The density of states near the Fermi level, mean nearest-neighbour distance and work function in this table rest on calculations with PBEsol in VASP and cover 17 films with (10-10) faces.

\begin{tabular}{lrrrrr}
\hline
crystal & crystal structure & film & DOS within 0.2 eV of the Fermi level (states/eV per atom) & mean nearest-neighbour distance (Å) & work function (eV) \\
\hline
Si2C(10-10) & P-3m1 & 8.3 Å & 0.262 & 1.87 & 4.869 \\
Pt2Ge(10-10) & P-62m & 11.7 Å & 0.314 & 2.48 & 5.147 \\
TaN(10-10) & NiAs type & 10.2 Å & 0.412 & 2.15 & 4.116 \\
ZrTaN2(10-10) & P-3m1 & 10.4 Å & 0.469 & 2.17 & 4.060 \\
AlCu(10-10) & R-3m & 4.8 Å & 0.471 & 2.46 & 4.482 \\
HfNi2Sb(10-10) & P6\_3/mmc & 7.2 Å & 0.581 & 2.42 & 3.992 \\
NbN(10-10) & NiAs type & 5.0 Å & 0.610 & 2.12 & 4.332 \\
Ni4Te3Se(10-10) & – & 14 Å, Se at the surface & 0.628 & 2.55 & 5.069 \\
NiAs(10-10) & – & 9 Å, As at the surface & 0.684 & 2.36 & 4.905 \\
SrIn2(10-10) & P6\_3/mmc & 8.7 Å & 0.851 & 3.18 & 4.264 \\
ZrAlNi(10-10) & P-62m & 5.9 Å & 0.925 & 2.51 & 3.681 \\
CoAg(10-10) & R-3m & 6.2 Å & 1.143 & 2.48 & 4.670 \\
ScHf5(10-10) & P-62m & 4.8 Å & 1.356 & 2.94 & 3.477 \\
CoRh(10-10) & R-3m & 4.5 Å & 1.560 & 2.42 & 4.858 \\
CoPd(10-10) & – & 9 Å, Co at the surface & 1.614 & 2.50 & 5.017 \\
Pd(10-10) & – & 9 Å, Pd at the surface & 1.673 & 2.66 & 5.303 \\
Zr(10-10) & hcp & 8.3 Å & 1.677 & 3.00 & 4.465 \\
\hline
\end{tabular}

At 1.677 states/eV per atom, the density of states near the Fermi level of Zr(10-10) is the highest in the table. The lowest density of states near the Fermi level belongs to Si2C(10-10), with 0.262 states/eV per atom. A larger mean nearest-neighbour distance generally goes along with a higher density of states near the Fermi level in this table, although the trend is not strict. Ni4Te3Se(10-10) runs against this trend. Its mean nearest-neighbour distance is larger than that of CoRh(10-10) (2.55 Å against 2.42 Å), yet its density of states near the Fermi level is lower (0.628 states/eV per atom against 1.560 states/eV per atom).